The table below lists the band gap, electron affinity and ionisation energy of 8 sheets that contain sulfur, which I calculated with LDA in CP2K.

| crystal | form | band gap (eV) | electron affinity (eV) | ionisation energy (eV) |
|---|---|---|---|---|
| Bi4Te3S3 | 2 layers | 0.31 | 5.2 | 5.27 |
| Ge2Sb2S5 | single layer | 0.50 | 4.9 | 5.38 |
| ZrS2 | parallel, S over a deeper S | 0.84 | 5.7 | 6.51 |
| Ge2TeS | single layer | 0.92 | 3.5 | 4.39 |
| SnS2 | parallel, S over Sn | 1.18 | 5.7 | 6.85 |
| PbS | single layer | 1.47 | 3.1 | 4.62 |
| InS | single layer | 1.90 | 4.7 | 6.57 |
| Ga3Se2S | single layer | 2.20 | 3.8 | 5.98 |

Sorting by ionisation energy roughly sorts by electron affinity too, since higher ionisation energies tend to come with larger electron affinities. I note InS against Bi4Te3S3 as an exception: the ionisation energy is 6.57 eV vs. 5.27 eV, so the ionisation energy of InS is higher, while its electron affinity, 4.7 eV, is smaller than the 5.2 eV I get for Bi4Te3S3. SnS2 has the highest ionisation energy in the table, 6.85 eV, and Ge2TeS has the lowest ionisation energy, 4.39 eV.